**Computed elastic constant C12 and maximum zone-centre phonon frequency without LO shift for crystals of four elements**

Calculated values of elastic constant C12 and maximum zone-centre phonon frequency without LO shift for 9 crystals of four elements are collected in the table. The calculations used MACE-MPA-0 in MACE. Only the formula is needed for the mean atomic mass, so this column is not a calculated result.

\begin{tabular}{lrrrr}
\hline
crystal & structure & C12 (GPa) & max. phonon at Γ, no LO shift (cm⁻¹) & mean atomic mass (u) \\
\hline
Ca3In3CdPb & R-3m & 18.85 & 197.8 & 98 \\
MgHgSn2As4 & I-4 & 42.47 & 274.8 & 95 \\
Ga7SbAs3N3 & R3m & 44.96 & 472.2 & 63 \\
ZnAg2SiSe4 & I-4 & 45.87 & 359.9 & 78 \\
ZrZn4Bi2P2 & P4/mmm & 51.71 & 311.8 & 93 \\
LiYSeO & P3m1 & 68.72 & 475.5 & 48 \\
AlGa3Cu4O8 & P-3m1 & 75.60 & 717.4 & 39 \\
LaNiBP & P4/nmm & 76.64 & 542.0 & 60 \\
LuScTi2O6 & P-3m1 & 179.42 & 575.9 & 41 \\
\hline
\end{tabular}

A tendency is clear: where the maximum zone-centre phonon frequency without LO shift is higher, the elastic constant C12 is mostly higher too. Against the trend, the elastic constant C12 of Ga7SbAs3N3 (44.96 GPa) is lower than that of ZrZn4Bi2P2 (51.71 GPa), even though the maximum zone-centre phonon frequency without LO shift of Ga7SbAs3N3 is higher, 472.2 cm⁻¹ against 311.8 cm⁻¹. On average, the elastic constant C12 is 107.91 GPa for the 3 crystals that contain oxygen and 46.75 GPa for the others.